Minimum optical phonon frequency, band gap, density and lattice parameter a in a set of crystals of space group R-3m

Below are the minimum optical phonon frequency, band gap, density and lattice parameter a of 9 crystals of space group R-3m. All values were calculated with PBEsol+D3(BJ) in SIESTA 5.4.2.

\begin{tabular}{lrrrr}
\hline
crystal & min. optical phonon at Γ (cm⁻¹) & band gap (eV) & density (g/cm³) & a (Å) \\
\hline
Bi2Te2S & 47 & 0.000 & 8.0 & 4.22 \\
Sb2Te3 & 59 & 0.000 & 6.8 & 4.26 \\
LaAgF4 & 46 & 2.372 & 5.7 & 4.14 \\
MgI2 & 71 & 3.005 & 4.8 & 4.07 \\
BaCdC2O6 & -93 & 2.661 & 4.6 & 5.12 \\
RbLaF4 & 64 & 6.509 & 4.6 & 4.19 \\
BaZnC2O6 & -83 & 3.032 & 4.5 & 5.01 \\
BaCaC2O6 & -80 & 4.298 & 3.6 & 5.18 \\
Mg2SeS & 148 & 2.001 & 3.6 & 3.74 \\
\hline
\end{tabular}

The minimum optical phonon frequency of Mg2SeS, 148 cm⁻¹, is the highest value in the table, and that of BaCdC2O6, -93 cm⁻¹, is the lowest. Crystals with a larger lattice parameter a mostly have a lower minimum optical phonon frequency. An exception is Sb2Te3, whose lattice parameter a of 4.26 Å is larger than that of LaAgF4 (4.14 Å), while its minimum optical phonon frequency, 59 cm⁻¹, is higher than that of LaAgF4, 46 cm⁻¹. For the 3 crystals that contain oxygen, the mean minimum optical phonon frequency comes to -85 cm⁻¹. The remaining crystals have a mean of 72 cm⁻¹.

Band gaps calculated with PBEsol+D3(BJ) are usually smaller than measured ones. Imaginary phonon frequencies are given as negative values in the table. Their presence indicates that this form of the structure is not stable.